Work function and density of states near the Fermi level calculated for films that contain cobalt

Using SIESTA with PBE, we calculated the work function and density of states near the Fermi level of 8 films that contain cobalt. The table summarizes the values. All calculations used structures that had been relaxed beforehand with PBEsol.

```
crystal          crystal structure    film  work function (eV)  DOS within 0.2 eV of the Fermi level (states/eV per atom)
Co3Pd2PtO6(100)               C2/m  14.7 Å                 4.6                                                      0.403
CoCuSi4(11-20)                R-3m   5.8 Å                 4.8                                                      0.521
Co2NiSi6(11-20)              P-3m1   5.7 Å                 4.7                                                      0.528
CoNiSbI(11-20)                P3m1   3.9 Å                 4.1                                                      0.994
Co3Ge2(11-20)                P-6m2   7.8 Å                 4.6                                                      1.090
CoNiCu(11-20)                 P3m1   4.9 Å                 4.0                                                      1.112
Ti2Al3Co(110)                 P4mm   4.1 Å                 3.7                                                      1.155
TaCo3(0001)                   R-3m   4.1 Å                 4.5                                                      1.869
```

- The largest work function in the table belongs to CoCuSi4(11-20) (4.8 eV), and the smallest belongs to Ti2Al3Co(110) (3.7 eV).
- In most cases, a larger work function goes together with a lower density of states near the Fermi level.
- Comparing TaCo3(0001) with CoNiCu(11-20) shows an exception. The work function of TaCo3(0001) is larger (4.5 eV against 4.0 eV), while its density of states near the Fermi level is higher (1.869 states/eV per atom against 1.112 states/eV per atom).